### Values of band gap and mean nearest-neighbour distance for crystals that contain lutetium

Each of the 11 crystals that contain lutetium below is given with its band gap and mean nearest-neighbour distance. These were calculated with PBE in Quantum ESPRESSO.

```
crystal    structure  band gap (eV)  mean nearest-neighbour distance (Å)
LuAlO3          R-3c          5.198                               1.9491
LuAl3O6          R-3          4.757                               1.9140
LaLuAl2O6       Imm2          4.560                               1.9860
LuAlO3      P6_3/mmc          3.762                               1.9344
LuScO3          R-3c          3.469                               2.0154
LuTaO4         I-4m2          2.733                               2.0112
LuGaIn2O6         R3          2.026                               2.0753
LuInO3      P6_3/mmc          1.960                               2.1476
LuScS3          R-3c          1.636                               2.4767
LuScSe3         R-3c          1.030                               2.6044
LuSc3N         Pm-3m          0.000                               2.4969
```

Of these crystals, LuScSe3 has the largest mean nearest-neighbour distance, at 2.6044 Å. LuAl3O6 has the smallest mean nearest-neighbour distance, at 1.9140 Å. A larger band gap goes with a smaller mean nearest-neighbour distance in most cases here. Not every pair fits. For LuAlO3 (R-3c) the band gap is 5.198 eV, for LuAl3O6 it is 4.757 eV, so LuAlO3 (R-3c) has the larger band gap. Its mean nearest-neighbour distance, 1.9491 Å, is still larger than that of LuAl3O6, 1.9140 Å.